Table of minimum direct gap and formation energy for crystals that contain magnesium

Below are 11 crystals that contain magnesium. For each one, VASP calculations at the PBEsol level give the minimum direct gap and formation energy shown.

```
crystal     structure  minimum direct gap (eV)  formation energy (eV/atom)
MgGeH6            R-3                     0.51                      0.1597
Mg2SnPb2S5        R3m                     0.63                     -0.8501
K2MgZnH6        Fm-3m                     0.82                     -0.1870
MgAg2SiO4         I-4                     0.94                     -1.7959
MgCd2Se3           Cc                     1.14                     -0.7761
LiMgAs           Pnma                     1.26                     -0.7268
Mg6ZnSe7         R-3m                     1.41                     -1.1347
MgZn2O3            Cc                     1.54                     -1.8899
Mg2SiSnP4         I-4                     1.57                     -0.3503
Mg5Zn3O8          R3m                     2.35                     -2.2840
CaMgO2           Pmmn                     4.26                     -2.8628
```

The minimum direct gap is largest for CaMgO2, at 4.26 eV, and smallest for MgGeH6, at 0.51 eV. The formation energy and the minimum direct gap mostly move in opposite directions: where the formation energy is higher, the minimum direct gap is usually smaller. Mg2SiSnP4 and MgAg2SiO4 go against the tendency. The formation energy of Mg2SiSnP4 is higher (-0.3503 eV/atom, compared with -1.7959 eV/atom), and still its minimum direct gap is larger: 1.57 eV compared with 0.94 eV. The 4 crystals that contain oxygen have a mean minimum direct gap of 2.27 eV. The others average 1.05 eV.